## Crystals that contain tin, band gap and effective electron mass from calculation

We report calculated band gap and effective electron mass for 17 crystals that contain tin. Calculations used GLLB-SC in GPAW. Structural relaxation was performed with rev-vdW-DF2 before the property calculations. Unlike the other columns, the mean atomic mass follows from the chemical formula rather than from calculation.

| crystal | structure | mean atomic mass (u) | band gap (eV) | electron mass (mₑ) |
|---|---|---|---|---|
| Sn3PbO4 | Cm | 78.4 | 2.6 | 0.343 |
| MgSnO2 | Aem2 | 43.8 | 2.2 | 0.437 |
| SnPbBr4 | C2/m | 107.6 | 3.7 | 0.514 |
| SnPbCl4 | C2/m | 78.0 | 4.3 | 0.850 |
| ZnSnO2 | P4mm | 54.0 | 2.8 | 0.341 |
| CdSnF4 | R-3m | 51.2 | 3.6 | 0.611 |
| Sn2S3O12 | R-3 | 30.9 | 4.4 | 2.215 |
| SnBr2 | Pnma | 92.8 | 3.9 | 1.024 |
| BaSn2PbF8 | C2/m | 61.2 | 6.4 | 1.334 |
| ZrSn2SeS5 | P3m1 | 63.1 | 1.4 | 0.543 |
| CdSnBr4 | C2/m | 91.8 | 3.5 | 0.653 |
| SnSe | Pnma | 98.8 | 1.1 | 0.169 |
| ZrHfSn2Se4S4 | P3m1 | 79.3 | 1.3 | 0.487 |
| Ge3SnSe4 | Pm | 81.6 | 1.1 | 0.244 |
| Ge7SnSe6S2 | Pm | 72.8 | 1.2 | 0.258 |
| CdGeSn2O4 | Cm | 60.8 | 1.9 | 0.703 |
| GeSnO2 | Aem2 | 55.8 | 2.8 | 0.432 |

Sn2S3O12 has the largest effective electron mass in the table (2.215 mₑ), and SnSe has the smallest effective electron mass (0.169 mₑ). The data show a general trend of effective electron mass rising with band gap. Compared with ZrSn2SeS5, ZnSnO2 has a larger band gap (2.8 eV against 1.4 eV), while its effective electron mass is smaller (0.341 mₑ against 0.543 mₑ).